### Results for crystals of space group F-43m: longitudinal speed of sound and volume per atom

We calculated longitudinal speed of sound and volume per atom for 14 crystals of space group F-43m with CHGNet 0.3.0. The chgnet package was used for all runs. The results are listed below.

| crystal | longitudinal speed of sound (km/s) | volume per atom (Å³) |
|---|---|---|
| Be5Pt | 5.41 | 8.9 |
| Be5Pd | 6.20 | 9.0 |
| Be5Au | 4.86 | 9.6 |
| ZnCdCo4O8 | 5.05 | 10.4 |
| TiZn4SiO8 | 6.69 | 10.6 |
| NaLuCo4O8 | 5.08 | 10.8 |
| CdCo4HgO8 | 3.69 | 11.0 |
| CaCdCo4O8 | 4.57 | 11.0 |
| CoCuRh4O8 | 4.80 | 11.4 |
| NaLaTaAlO6 | 6.48 | 11.8 |
| CsRbSiF6 | 2.52 | 19.1 |
| CsRbGeF6 | 2.35 | 20.2 |
| MoTeS | 2.04 | 22.4 |
| PtTeS | 2.40 | 24.9 |

For PtTeS the volume per atom is 24.9 Å³, the largest value here. For Be5Pt it is 8.9 Å³, the smallest value. The longitudinal speed of sound and the volume per atom tend to move in opposite directions in this table. Compare NaLaTaAlO6 with Be5Au. The longitudinal speed of sound is 6.48 km/s for NaLaTaAlO6 and 4.86 km/s for Be5Au. The volume per atom is 11.8 Å³ for NaLaTaAlO6 and 9.6 Å³ for Be5Au, so NaLaTaAlO6 has the larger volume per atom despite its higher longitudinal speed of sound.